### Table of minimum direct gaps for crystals of space group P6_3mc that contain tellurium

This table covers minimum direct gaps for 8 crystals of space group P6_3mc that contain tellurium. The numbers come from calculations. They were run in VASP with PBE. The crystal structures were relaxed beforehand with PBEsol. The mean atomic mass is not a calculated result. It follows from the formula.

```
crystal	mean atomic mass (u)	minimum direct gap (eV)
MgTe	76.0	2.5
MgZn3Te4	91.4	1.5
ZnTe	96.5	1.4
Zn3CdTe4	102.4	1.2
Zn3PbTe4	114.2	1.1
MgZnCdTe3	97.5	1.0
CdTe	120.0	0.8
Zn3HgTe4	113.4	0.7
```

Compare the mean atomic mass with the minimum direct gap. Crystals with a higher mean atomic mass mostly have a smaller minimum direct gap. This is a tendency, not a rule. Zn3CdTe4 and MgZnCdTe3 break this trend. Zn3CdTe4 has the higher mean atomic mass of the two, 102.4 u against 97.5 u. Yet its minimum direct gap is larger: 1.2 eV against 1.0 eV. Group the crystals by whether they contain magnesium. The 3 that do average 1.7 eV in minimum direct gap. The others average 1.0 eV.